## Worked example: minimum direct gaps of crystals of four elements

Consider the following 12 crystals of four elements. Their minimum direct gaps were calculated using VASP 6.6.1 at the r2SCAN+rVV10 level, and the results are given in the table. The crystal structures had been relaxed beforehand with r2SCAN. The mean atomic mass column is obtained from the formula alone, not from the computed results.

```
crystal    structure  mean atomic mass (u)  minimum direct gap (eV)
Hf2SiGeO8        I-4                  48.8                    5.374
K4ZnHgCl8         Pm                  50.4                    3.506
ZrHfTi2O8         Cm                  41.1                    3.409
Y2TaNbO8        Immm                  48.3                    2.821
AgGeBO4          I-4                  36.5                    2.604
MgCdSn2O6         R3                  47.0                    2.493
SiGeSn2O8        I-4                  38.8                    2.330
LaZrNO2         Pmma                  55.2                    1.711
AgSnBO4          I-4                  43.1                    1.453
CdPb2SeS2     I4/mmm                 111.7                    1.237
MgZn2CdO4         Pm                  41.4                    1.141
In4TeSe2S         Cm                  97.1                    0.679
```

Setting the mean atomic mass against the minimum direct gap, we find no consistent pattern in these crystals. If we group together the 3 crystals that contain germanium, their minimum direct gaps average 3.436 eV. The other crystals average 2.050 eV. Of all the crystals listed, Hf2SiGeO8 has the largest minimum direct gap (5.374 eV) and In4TeSe2S the smallest (0.679 eV).